# Crystals that contain sulfur, calculated density and volume per atom

The table lists the density and volume per atom of 16 crystals that contain sulfur, calculated with rSCAN in VASP 6.6.1. Mean atomic mass: taken from the formula, not from the calculations.

```
crystal              mean atomic mass (u)  density (g/cm³)  volume per atom (Å³)
Au2S (Pn-3m)                          142              9.6                 24.48
Hg5TeSeS3 (Imm2)                      131              7.6                 28.60
Hg2TeS (P3m1)                         140              7.5                 30.84
HgS (P6_3mc)                          116              7.4                 26.16
La2TeS (P4/mmm)                       109              6.0                 30.13
Ag6BiPS6 (R3)                          77              5.8                 21.93
La2SO2 (P-3m1)                         68              5.8                 19.73
LaS (rock salt)                        85              5.6                 25.39
Ge2SeS (P4/mmm)                        64              5.1                 20.96
Sn2TeS3 (Ima2)                         77              4.9                 26.07
Zn5TeSeS3 (Imm2)                       63              4.8                 21.81
GeSb2S4 (I-4m2)                        63              4.6                 22.98
AlGa2InS6 (R3)                         47              4.2                 18.87
ReWMoS9 (P3m1)                         63              3.9                 26.82
TiSO5 (Pnma)                           23              2.8                 13.63
Na2S (antifluorite)                    26              1.9                 22.80
```

Volume per atom: maximum 30.84 Å³ (Hg2TeS), minimum 13.63 Å³ (TiSO5). Mean atomic mass and volume per atom mostly rise together: a higher mean atomic mass usually means a larger volume per atom.

An exception: the mean atomic mass of Ag6BiPS6 is higher than that of ReWMoS9 (77 u against 63 u), but its volume per atom is smaller (21.93 Å³ against 26.82 Å³). The 3 crystals that contain mercury have a mean volume per atom of 28.53 Å³, the others one of 22.74 Å³.